# Crystals that contain copper: net spin moment per atom and degree of spin polarisation near the Fermi level

For 13 crystals that contain copper, the net spin moment per atom and degree of spin polarisation near the Fermi level given here were calculated with PBEsol, using VASP.

```json
[
  {"crystal": "BaYCuRuO5", "structure": "P4mm", "net moment per atom (μB)": 0.0, "degree of spin polarisation (%)": 0.2},
  {"crystal": "BaYMnCuO5", "structure": "P4mm", "net moment per atom (μB)": 0.4, "degree of spin polarisation (%)": 67.1},
  {"crystal": "Co3Ni3Cu2", "structure": "P-4m2", "net moment per atom (μB)": 0.8, "degree of spin polarisation (%)": 73.8},
  {"crystal": "VCuSeS", "structure": "Pmm2", "net moment per atom (μB)": 0.5, "degree of spin polarisation (%)": 99.7},
  {"crystal": "CoCu5", "structure": "P2/m", "net moment per atom (μB)": 0.2, "degree of spin polarisation (%)": 37.9},
  {"crystal": "CoCu3", "structure": "Cmcm", "net moment per atom (μB)": 0.4, "degree of spin polarisation (%)": 60.2},
  {"crystal": "CoCu2SnSe4", "structure": "I-42m", "net moment per atom (μB)": 0.3, "degree of spin polarisation (%)": 38.1},
  {"crystal": "ScTiCu2", "structure": "P4/mmm", "net moment per atom (μB)": 0.1, "degree of spin polarisation (%)": 23.3},
  {"crystal": "CoCuRePb", "structure": "F-43m", "net moment per atom (μB)": 0.6, "degree of spin polarisation (%)": 15.1},
  {"crystal": "NiCu", "structure": "P2/m", "net moment per atom (μB)": 0.2, "degree of spin polarisation (%)": 46.3},
  {"crystal": "Ca2FeCuO4", "structure": "P4/mmm", "net moment per atom (μB)": 0.4, "degree of spin polarisation (%)": 54.2},
  {"crystal": "Al2CoCu3", "structure": "R-3m", "net moment per atom (μB)": 0.1, "degree of spin polarisation (%)": 33.0},
  {"crystal": "BaCuO2", "structure": "Pmma", "net moment per atom (μB)": 0.1, "degree of spin polarisation (%)": 23.1}
]
```

Among these crystals, VCuSeS has the highest degree of spin polarisation near the Fermi level, at 99.7 %, and BaYCuRuO5 the lowest, at 0.2 %. In general, the degree of spin polarisation near the Fermi level tends to be higher where the net spin moment per atom is larger, though not in every case. Not every pair follows the pattern. For CoCuRePb and NiCu, the net spin moments per atom are 0.6 μB and 0.2 μB, so CoCuRePb has the larger net spin moment per atom, yet the degrees of spin polarisation near the Fermi level are 15.1 % and 46.3 %, and the degree of spin polarisation near the Fermi level of CoCuRePb is the lower one.